**Table of calculated mean nearest-neighbour distance, formation energy and density: crystals of space group Amm2**

The values in this table come from PBEsol calculations in the unnamed code and cover the mean nearest-neighbour distance, formation energy and density of 7 crystals of space group Amm2. Unlike the other columns, the mean atomic mass requires no calculation beyond the formula. Calculations of this kind do not show whether all of these crystals can be made, and some of them exist only on paper.

| crystal | mean nearest-neighbour distance (Å) | formation energy (eV/atom) | density (g/cm³) | mean atomic mass (u) |
|---|---|---|---|---|
| Li12Ga4SO11 | 1.91 | −1.7384 | 3.151 | 20.37 |
| Mo6BC3 | 2.26 | 0.0499 | 9.487 | 62.25 |
| GaCuAg5Sn | 2.82 | 0.0010 | 9.867 | 98.92 |
| Ti3WGe8 | 2.58 | −0.1887 | 7.909 | 75.71 |
| Zr3Ta5N8 | 2.20 | −1.4647 | 12.316 | 80.65 |
| ZrNbMo2Si8 | 2.53 | −0.4150 | 5.678 | 50.06 |
| Ni2CuAu3Sn2 | 2.60 | −0.0204 | 12.879 | 126.16 |

In general, the density rises with the mean atomic mass, although not in every case. Counter to this tendency, the density of GaCuAg5Sn (9.867 g/cm³) is lower than that of Zr3Ta5N8 (12.316 g/cm³), even though the mean atomic mass of GaCuAg5Sn is higher (98.92 u vs 80.65 u).

The heavier atoms of GaCuAg5Sn would on their own raise the density, but the volume per atom of GaCuAg5Sn, 16.6 Å³, exceeds that of Zr3Ta5N8, 10.9 Å³, by enough to make GaCuAg5Sn the less dense crystal. The highest density belongs to Ni2CuAu3Sn2 (12.879 g/cm³), the lowest to Li12Ga4SO11 (3.151 g/cm³).